Listed below are band gap, ionisation energy and electron affinity for 7 films that contain zirconium. None of the values is measured, since all come from LAK calculations in VASP 6.6.1. All calculations start from structures that had been relaxed with PBEsol.

\begin{tabular}{lrrrrr}
\hline
crystal & crystal structure & film & band gap (eV) & ionisation energy (eV) & electron affinity (eV) \\
\hline
ZrHfSe4(100) & I-4m2 & 10.5 Å & 0.9 & 6.030 & 5.114 \\
ZrTiO4(010) & P2/c & 5.1 Å & 4.3 & 8.489 & 4.189 \\
ZrSiO4(110) & I4\_1/amd & 9.4 Å & 4.8 & 8.228 & 3.407 \\
ZrSiC2(11-20) & R3m & 9.9 Å & 1.0 & 3.771 & 2.754 \\
ZrHfO4(010) & Pmmn & 7.1 Å & 4.1 & 6.164 & 2.090 \\
ZrO2(100) & P4\_2/nmc & 5.4 Å & 3.0 & 5.020 & 1.977 \\
Li2ZrF6(10-10) & P-31m & 4.3 Å & 7.5 & 9.253 & 1.707 \\
\hline
\end{tabular}

Of the crystals listed, Li2ZrF6(10-10) has the largest band gap, at 7.5 eV. The smallest band gap belongs to ZrHfSe4(100), at 0.9 eV. Where the ionisation energy is higher, the band gap is usually larger as well. A counterexample is found in ZrHfSe4(100) and ZrSiC2(11-20). With 6.030 eV against 3.771 eV, ZrHfSe4(100) has the higher ionisation energy. With 0.9 eV against 1.0 eV, its band gap is still smaller than that of ZrSiC2(11-20).